### Results for point defects in crystals that contain oxygen: maximum gap near the Fermi level and maximum atomic spin moment

Using VASP with r2SCAN, we obtained the maximum gap near the Fermi level and maximum atomic spin moment of 12 point defects in crystals that contain oxygen, listed in the table below.

```
crystal     crystal structure                                      defect  max. gap near the Fermi level (eV)  max. spin moment of an atom (μB)
Si3SnO8                  C2/m  Si vacancy (site 2 of 2), cell of 47 atoms                                3.77                               0.6
RbReO4                 I4_1/a                   W-doped, cell of 48 atoms                                4.16                               0.2
MgCr2O4              I4_1/amd            H interstitial, cell of 29 atoms                                0.95                               3.5
CaFeSeO                  Pnma           Fe interstitial, cell of 33 atoms                                0.41                               3.4
CaGe2O5                   P-1                   B-doped, cell of 32 atoms                                2.34                               0.5
MgMnTeO6                 P312           Mn interstitial, cell of 28 atoms                                0.84                               2.8
Bi2SeO2                I4/mmm                                    6.25% Ru                                0.46                               3.5
BiFeO3                    R3c                  Cr-doped, cell of 30 atoms                                1.29                               4.0
HfO2                     Pbca                   P-doped, cell of 48 atoms                                2.20                               0.3
YScSi2O7                   C2           Li interstitial, cell of 34 atoms                                5.42                               0.5
HfTiAl4O10               Amm2           Ti interstitial, cell of 49 atoms                                2.83                               0.7
Hf2SiSnO8               I-4m2                Sn vacancy, cell of 47 atoms                                2.31                               0.7
```

At the top of the maximum gap near the Fermi level range stands the Li interstitial in YScSi2O7 with 5.42 eV. At the bottom stands the Fe interstitial in CaFeSeO with 0.41 eV. Crystals with a larger maximum gap near the Fermi level mostly have a smaller maximum atomic spin moment. Compare the Si vacancy in Si3SnO8 and P-doped HfO2: the maximum gap near the Fermi level is 3.77 eV for the Si vacancy in Si3SnO8 and 2.20 eV for P-doped HfO2, while the maximum atomic spin moment is 0.6 μB and 0.3 μB. Against the tendency, the maximum atomic spin moment of the Si vacancy in Si3SnO8 is larger. Among the 3 crystals that contain silicon, the maximum gap near the Fermi level averages 3.83 eV. Outside this group the average is 1.72 eV.